The table holds calculated lattice parameter a, heat capacity at 300 K and Poisson's ratio. It covers 16 crystals of space group P4/mmm that contain ruthenium. The calculations used PET-OMAD-S in UPET 0.3.1.

\begin{tabular}{lrrr}
\hline
crystal & a (Å) & isobaric heat capacity at 300 K (J/(K·mol of atoms)) & Poisson's ratio \\
\hline
CuRu & 2.5303 & 24.0 & 0.4090 \\
NiRu & 2.5636 & 23.7 & 0.2988 \\
AgRu3 & 2.6804 & 24.2 & 0.2876 \\
IrRu & 2.6837 & 23.9 & 0.2034 \\
PtRu & 2.6990 & 24.2 & 0.2714 \\
CoRuSi2 & 2.8773 & 22.8 & 0.3206 \\
Al2CoRu & 2.9125 & 22.1 & 0.2509 \\
Ga2CoRu & 2.9333 & 23.8 & 0.3015 \\
Ti2CuRu & 3.0196 & 23.8 & 0.3208 \\
Ti2RuMo & 3.0586 & 23.3 & 0.3623 \\
NbAlRu2 & 3.0874 & 22.9 & 0.2785 \\
Ti2AlRu & 3.1252 & 23.1 & 0.3468 \\
TaCo2Ru & 3.6912 & 23.4 & 0.2760 \\
TiRu6Mo & 3.8069 & 24.1 & 0.3085 \\
TiRu6W & 3.8146 & 24.1 & 0.3053 \\
TiNbRu6 & 3.8313 & 24.2 & 0.3239 \\
\hline
\end{tabular}

No consistent relation between the Poisson's ratio and the heat capacity at 300 K appears in this set. Crystals that contain aluminium: 3 entries, mean heat capacity at 300 K 22.7 J/(K·mol of atoms). All others: mean heat capacity at 300 K 23.8 J/(K·mol of atoms).